On the mean nearest-neighbour distance and formation energy of crystals of space group R3

We calculated the mean nearest-neighbour distance and formation energy of 9 crystals of space group R3 with MACE-MPA-0+D3(BJ), using MACE, and the results are given below. The mean atomic mass was derived from the formula rather than computed.

```
crystal	mean nearest-neighbour distance (Å)	formation energy (eV/atom)	mean atomic mass (u)
BaScAlB2O7	1.5842	-3.06	28.6
LuAl3O6	1.9012	-3.36	35.2
AlGa2InO6	1.9356	-2.27	37.7
Sc4Al2GaInO12	1.9611	-3.14	30.5
NaLiNb2O6	1.9686	-2.63	31.2
NaLiTaNbO6	1.9761	-2.76	40.0
Mg2AsPSe6	2.3655	-0.58	62.8
NaLiTaNbS6	2.3705	-0.99	49.6
NaLiTaNbSe6	2.5221	-0.73	77.8
```

- For formation energy, the extremes were Mg2AsPSe6 at -0.58 eV/atom and LuAl3O6 at -3.36 eV/atom.
- As a tendency, crystals with a higher mean atomic mass also showed a higher formation energy.
- One exception was LuAl3O6: its mean atomic mass was higher than that of BaScAlB2O7 (35.2 u against 28.6 u), yet its formation energy was lower (-3.36 eV/atom against -3.06 eV/atom).
- The mean formation energy was -2.87 eV/atom for the 6 crystals that contain oxygen, against -0.77 eV/atom for the rest.